# Crystals of space group Cmcm and their calculated volume per atom and formation energy

Each of the 19 crystals of space group Cmcm in the table was calculated with SevenNet-l3i5 in SevenNet 0.13.0, and the rows give the resulting volume per atom and formation energy.

```
crystal      volume per atom (Å³)  formation energy (eV/atom)
CaTiO3                     11.496                     −3.1348
LiTaO3                     14.654                     −2.5649
CaSn2O5                    14.815                     −1.9670
MgSn2O5                    13.533                     −1.8847
ThZnSe3                    24.186                     −1.2239
ThFeSe3                    20.530                     −1.0679
ScAlGaN3                   10.079                     −1.0084
ZrHf2C3                    12.779                     −0.9533
SrCuBiSe3                  25.620                     −0.8621
Ti3Co2Si3                  13.583                     −0.8399
LaSi                       25.680                     −0.7534
BaSn                       40.723                     −0.7288
HfCo2SiGe                  13.934                     −0.6340
TiCo2Mo2Si3                13.334                     −0.6031
YAlGa                      20.928                     −0.5758
HfNi                       16.186                     −0.5369
Fe2WB3                      8.983                     −0.3755
Cu2Se                      18.452                     −0.0392
NiCN2                       9.778                      0.2517
```

The highest formation energy in this set belongs to NiCN2 (0.2517 eV/atom) and the lowest to CaTiO3 (−3.1348 eV/atom). In these data the volume per atom does not follow the formation energy in any evident way. If only the 4 crystals that contain oxygen are taken, the mean formation energy is −2.3879 eV/atom. For the crystals that remain it is −0.6634 eV/atom.

Not all of the crystals here are known to be makeable. Some exist only on paper, and the calculations do not settle the question.